Crystals of four elements: band gaps

Calculations with HSE06@PBE in GPAW 26.7.0 supply the band gaps of 9 crystals of four elements, which the following table sets side by side. We take the structures as relaxed with r2SCAN and do not relax them again. One column, the mean atomic mass, stands apart: the formula determines it, not the calculations.

```
crystal,structure,band gap (eV),mean atomic mass (u)
Mg2Cd2Te3Se,Cm,1.968,92
MgZn2Te2Se,Cm,1.761,82
Al4GaSb4As,Cm,1.389,74
Ga6Sb2AsP3,Pm,0.835,69
KLiTa2O6,R3,4.775,50
Sr2MgTeO6,Fm-3m,4.422,42
SiGeSn2O8,P2_1,3.381,39
TaNb3Al4O16,Immm,3.461,34
ZrHfAl4O10,Amm2,6.850,34
```

The largest band gap belongs to ZrHfAl4O10 (6.850 eV) and the smallest to Ga6Sb2AsP3 (0.835 eV). Sort the crystals by band gap, and their mean atomic masses mostly run the other way. With a band gap of 1.968 eV, Mg2Cd2Te3Se outranks Ga6Sb2AsP3 at 0.835 eV. Its mean atomic mass, however, comes out higher: 92 u for Mg2Cd2Te3Se against 69 u for Ga6Sb2AsP3. KLiTa2O6 and SiGeSn2O8 break the pattern too. KLiTa2O6 has the larger band gap, 4.775 eV against 3.381 eV, yet its mean atomic mass of 50 u is higher than the 39 u of SiGeSn2O8. The 5 crystals that contain oxygen have a mean band gap of 4.578 eV, while the others average 1.488 eV.